### Table of effective hole mass, band gap and effective electron mass for crystals of space group P-3m1

For 8 crystals of space group P-3m1, the effective hole mass, band gap and effective electron mass were calculated with PBEsol, using FLEUR, and the results are collected in the table. The column of mean atomic mass comes from the formula, not from the calculations.

| crystal | hole mass (mₑ) | mean atomic mass (u) | band gap (eV) | electron mass (mₑ) |
|---|---|---|---|---|
| SrMg2N2 | 0.48 | 32.8 | 1.828 | 0.19 |
| CdPb2Se3 | 0.31 | 127.3 | 0.348 | 0.22 |
| Be2CdN2 | 0.65 | 31.7 | 1.315 | 0.23 |
| MgAl2C2 | 0.61 | 20.5 | 1.655 | 0.36 |
| LuYAl2O6 | 1.27 | 41.4 | 3.490 | 0.39 |
| LaIn2SbO6 | 1.61 | 58.6 | 0.795 | 0.66 |
| Mg4CdSnO6 | 1.80 | 35.4 | 0.726 | 0.78 |
| LuYO3 | 1.12 | 62.4 | 4.016 | 0.81 |

In most pairs of crystals, the one with the larger effective hole mass also has the larger effective electron mass. Compare LaIn2SbO6 with LuYO3: although LaIn2SbO6 has the larger effective hole mass, 1.61 mₑ as opposed to 1.12 mₑ, its effective electron mass (0.66 mₑ) is smaller than that of LuYO3 (0.81 mₑ). Of all crystals in the table, LuYO3 has the largest effective electron mass, at 0.81 mₑ, and SrMg2N2 the smallest, at 0.19 mₑ. The band gaps here were obtained with PBEsol, which usually gives smaller values than measurement. Whether each of these crystals can actually be made is not something these calculations answer. Some of them exist only on paper.